For 7 films with (001) faces, the density of states near the Fermi level and maximum atomic spin moment were calculated with revPBE. The calculations were performed with FLEUR MaX-R8.1, and the results are collected in the table. All calculations were performed on structures previously relaxed with PBEsol.

```
crystal,crystal structure,film,DOS within 0.2 eV of the Fermi level (states/eV per atom),max. spin moment of an atom (μB)
CoRu(001),–,"8 Å, Ru at the surface",1.67,1.770
Co(001),fcc,5.2 Å,1.41,1.895
FeB(001),Pnma,7.9 Å,0.63,1.963
MnCo(001),–,"8 Å, Mn at the surface",1.53,2.556
FeCo(001),–,"8 Å, Fe at the surface",1.25,2.632
Mn2PtIr(001),C2/m,4.3 Å,1.12,3.527
Mn2CdO3(001),–,"7 Å, Mn at the surface",0.07,4.434
```

The densities of states near the Fermi level and maximum atomic spin moments in the table are broadly anticorrelated: crystals with a higher density of states near the Fermi level mostly show a smaller maximum atomic spin moment. Counter to this tendency, the maximum atomic spin moment of FeCo(001) (2.632 μB) is larger than that of FeB(001) (1.963 μB), even though the density of states near the Fermi level of FeCo(001) is higher (1.25 states/eV per atom vs 0.63 states/eV per atom). Of the crystals listed, Mn2CdO3(001) has the largest maximum atomic spin moment (4.434 μB) and CoRu(001) the smallest maximum atomic spin moment (1.770 μB). Among the crystals in the table, 3 contain manganese. Their mean maximum atomic spin moment is 3.506 μB, while that of the others is 2.065 μB.